**Calculated minimum direct gap and electron affinity of films that contain copper**

For 8 films that contain copper, minimum direct gap and electron affinity were computed. The method was HSE03, and the program was VASP. The table shows the results. These calculations start from structures relaxed with another method, PBEsol.

| crystal | crystal structure | film | minimum direct gap (eV) | electron affinity (eV) |
|---|---|---|---|---|
| Cu2SnS3(010) | Cc | 17.1 Å | 0.652 | 4.824 |
| Cu2O(111) | Pn-3m | 7.3 Å | 1.730 | 3.861 |
| GaCu2BSe4(100) | I-4 | 10.8 Å | 0.876 | 4.994 |
| AlCuSe2(110) | I-42d | 5.9 Å | 1.525 | 4.782 |
| CuI(110) | zinc blende | 18.9 Å | 2.622 | 2.798 |
| LaCuSeO(100) | P4/nmm | 6.0 Å | 1.738 | 2.100 |
| CuH(10-10) | wurtzite | 12.2 Å | 1.762 | 3.770 |
| AlGaCu2O4(10-10) | P-3m1 | 12.6 Å | 2.717 | 3.546 |

Sorted by minimum direct gap, the crystals show a mostly falling electron affinity. A crystal with a larger minimum direct gap usually has a smaller electron affinity. Compare AlGaCu2O4(10-10) and LaCuSeO(100). For AlGaCu2O4(10-10), the minimum direct gap is 2.717 eV, for LaCuSeO(100) it is 1.738 eV. So the minimum direct gap of AlGaCu2O4(10-10) is larger. But the electron affinity of AlGaCu2O4(10-10), 3.546 eV, is larger than that of LaCuSeO(100), 2.100 eV. The electron affinity is largest for GaCu2BSe4(100) (4.994 eV) and smallest for LaCuSeO(100) (2.100 eV).